### Computed outward shift of the neighbours, maximum shift of a host atom and defect formation energy for a set of point defects in crystals that contain silver

Here the calculated outward shift of the neighbours, maximum shift of a host atom and defect formation energy are shown for 8 point defects in crystals that contain silver. The values come from PET-MAD-S 1.6 calculations carried out in UPET.

| crystal | crystal structure | defect | mean outward shift of neighbours (Å) | max. shift of a host atom (Å) | defect formation energy (eV) |
|---|---|---|---|---|---|
| LiAgIr2O6 | R3 | Ir vacancy (site 1 of 2), cell of 39 atoms | 0.1 | 1.204 | 2.1 |
| CaAg2P2 | I4/mmm | Ca-on-Ag antisite, cell of 25 atoms | 0.1 | 0.133 | -1.1 |
| Al3Ag | Cmmm | Ag-on-Al antisite (next to 4 Ag and 8 Al), cell of 32 atoms | 0.0 | 0.037 | -0.1 |
| InAg6Sn | P4/mmm | In vacancy, cell of 31 atoms | -0.1 | 0.094 | 1.1 |
| AlCu2Ag2 | I4mm | Cu vacancy (8-fold site), cell of 24 atoms | -0.2 | 0.237 | 0.5 |
| ScAlAg2 | Heusler | Sc vacancy, cell of 31 atoms | -0.4 | 0.834 | 1.5 |
| In2CuAgTe2Se2 | C2 | Te vacancy, cell of 31 atoms | -0.4 | 1.129 | 2.0 |
| InAgS2 | Fdd2 | S vacancy, −1% biaxial strain in the (110) plane, cell of 31 atoms | -0.6 | 0.962 | 1.9 |

Across most of the table, the crystals with a higher defect formation energy are also the ones with a larger maximum shift of a host atom. One exception is the Ag-on-Al antisite in Al3Ag compared with the Ca-on-Ag antisite in CaAg2P2: its defect formation energy is higher, -0.1 eV against -1.1 eV, but its maximum shift of a host atom of 0.037 Å is smaller than the 0.133 Å of the Ca-on-Ag antisite in CaAg2P2. The largest maximum shift of a host atom in the table belongs to the Ir vacancy in LiAgIr2O6 (1.204 Å), and the smallest to the Ag-on-Al antisite in Al3Ag (0.037 Å).

The defect energies are given for neutral defects, with atoms exchanged with the pure elements.